Below are elastic constant C33, Debye temperature and mean nearest-neighbour distance of 15 crystals of three elements, calculated with PBEsol using Quantum ESPRESSO 7.5.

| crystal | structure | C33 (GPa) | elastic Debye temperature (K) | mean nearest-neighbour distance (Å) |
|---|---|---|---|---|
| Al2HgTe4 | I-4 | 46.3 | 183.08 | 2.66 |
| Ca2SbI | R-3m | 39.9 | 204.10 | 3.14 |
| CaPd2Ge2 | I4/mmm | 154.0 | 257.38 | 2.64 |
| SrAsH | R3m | 56.8 | 271.71 | 1.96 |
| Sr2ClF3 | R3m | 63.0 | 275.80 | 2.49 |
| SrZn2As2 | P-3m1 | 109.6 | 291.46 | 2.64 |
| TiAl2Pt | P4/mmm | 180.5 | 375.08 | 2.68 |
| CdCO3 | R-3c | 102.0 | 388.74 | 1.49 |
| InAsO4 | I4_1/a | 165.8 | 426.23 | 1.80 |
| Al2CoCu | P4/mmm | 221.5 | 495.27 | 2.47 |
| HfNbN2 | P4/mmm | 670.9 | 564.82 | 2.22 |
| ScInN2 | I4_1/amd | 325.1 | 604.87 | 2.23 |
| Zr2HfN3 | I4/mmm | 603.7 | 605.05 | 2.24 |
| YSc2N3 | P-3m1 | 401.6 | 772.38 | 2.28 |
| B6PN5 | R3 | 813.0 | 1617.25 | 1.61 |

A higher elastic constant C33 usually goes with a higher Debye temperature. One exception is CaPd2Ge2. Its elastic constant C33 is higher than that of Sr2ClF3 (154.0 GPa vs 63.0 GPa), but its Debye temperature is lower (257.38 K vs 275.80 K).

A further case is HfNbN2, whose elastic constant C33 of 670.9 GPa is higher than the 401.6 GPa of YSc2N3, even though its Debye temperature of 564.82 K is lower than the 772.38 K of YSc2N3. B6PN5 has the highest Debye temperature (1617.25 K), Al2HgTe4 the lowest (183.08 K). Averaged over the 5 crystals that contain nitrogen, the Debye temperature is 832.87 K, against 316.88 K for the rest.